The table lists 13 crystals of four elements with their Young's modulus and elastic constant C11, all calculated with SevenNet-l3i5+D3(BJ) in SevenNet 0.13.0.

| crystal | Young's modulus (GPa) | C11 (GPa) |
|---|---|---|
| Hf2SiGeO8 (I-4) | 247.25 | 391.9 |
| Ca2TiSiO6 (P4/mmm) | 301.48 | 388.1 |
| Hf2SiSnO8 (I-4m2) | 185.37 | 345.8 |
| Rb3Ta3B2O12 (P-62m) | 189.63 | 310.7 |
| ScAl2InO6 (P-3m1) | 239.51 | 299.9 |
| Ba2ZrSnO6 (P4/mmm) | 231.59 | 289.4 |
| BaCaSn2O6 (P4/mmm) | 213.65 | 284.2 |
| Sr5Ta2Nb2O15 (P-3m1) | 126.99 | 229.9 |
| MgZn3CdO5 (R3m) | 86.68 | 179.3 |
| Mg4Al6SO12 (I-43m) | 105.48 | 136.0 |
| CaLiGaAs2 (P3m1) | 59.15 | 78.5 |
| GaIn5Se5S (P3m1) | 32.02 | 64.9 |
| RbLiBrCl (R3m) | 18.55 | 25.4 |

Crystals with a higher Young's modulus mostly have a higher elastic constant C11 as well, though not in every case. This does not hold for Ba2ZrSnO6 against Hf2SiSnO8. With 231.59 GPa its Young's modulus is higher than the 185.37 GPa of Hf2SiSnO8, but its elastic constant C11 is lower: 289.4 GPa compared with 345.8 GPa. The highest elastic constant C11 in the set belongs to Hf2SiGeO8 at 391.9 GPa, the lowest to RbLiBrCl at 25.4 GPa.